Crystals that contain boron: effective hole mass, band gap and effective electron mass

The following table contains calculated effective hole mass, band gap and effective electron mass for 7 crystals that contain boron. The calculations used PBEsol as implemented in PySCF. Before these calculations, the structures had been relaxed with r2SCAN.

| crystal | structure | hole mass (mₑ) | band gap (eV) | electron mass (mₑ) |
|---|---|---|---|---|
| GaB3N4 | P-43m | 0.67 | 3.64 | 0.504 |
| GaB2PN2 | P3m1 | 0.37 | 0.69 | 0.403 |
| B3P2N | P3m1 | 0.31 | 0.79 | 0.388 |
| Al2BAsP2 | I-4m2 | 0.29 | 0.61 | 0.316 |
| B3AsP2 | P3m1 | 0.27 | 0.99 | 0.299 |
| B3Sb2As | P3m1 | 0.22 | 0.63 | 0.292 |
| InB2PN2 | P3m1 | 0.30 | 0.34 | 0.202 |

The effective hole mass is largest for GaB3N4, at 0.67 mₑ, and smallest for B3Sb2As, at 0.22 mₑ. The table shows a tendency for the effective hole mass to rise with the effective electron mass.

Contrary to this tendency, the effective hole mass of B3AsP2 (0.27 mₑ) is smaller than that of InB2PN2 (0.30 mₑ), even though the effective electron mass of B3AsP2 (0.299 mₑ) is larger than that of InB2PN2 (0.202 mₑ). Averaged over the 4 crystals that contain nitrogen, the effective hole mass is 0.41 mₑ. Over the other crystals it is 0.26 mₑ. The calculations do not indicate which of these crystals can actually be made, and certain of them have been described only in theory.